**Density of states near the Fermi level, lattice parameter a and density for crystals of space group P3m1**

The table lists the density of states near the Fermi level, lattice parameter a and density of 8 crystals of space group P3m1, calculated with PBE+D3(BJ) in GPAW 26.7.0. Mean atomic mass is taken from the formula, not from the calculations.

```
crystal      DOS within 0.2 eV of the Fermi level (states/eV per atom)  a (Å)  density (g/cm³)  mean atomic mass (u)
HfSbCl                                                            0.55  3.261             8.04                   112
HfMoTeSe3                                                         0.39  3.443             7.85                   106
HfWTeS3                                                           0.39  3.444             7.77                    98
NiTeSe                                                            0.48  3.703             7.61                    88
TaSn2Te3Se3                                                       0.56  3.791             7.34                   115
NbSn2Te3Se3                                                       0.60  3.781             6.76                   106
VSn2Te3Se3                                                        0.62  3.829             6.56                   101
GePbAs2                                                           0.14  3.969             6.00                   107
```

The density of states near the Fermi level and the density show no consistent connection here. Of the listed crystals, 3 contain tin. Their mean density of states near the Fermi level is 0.59 states/eV per atom, against 0.39 states/eV per atom for the remainder.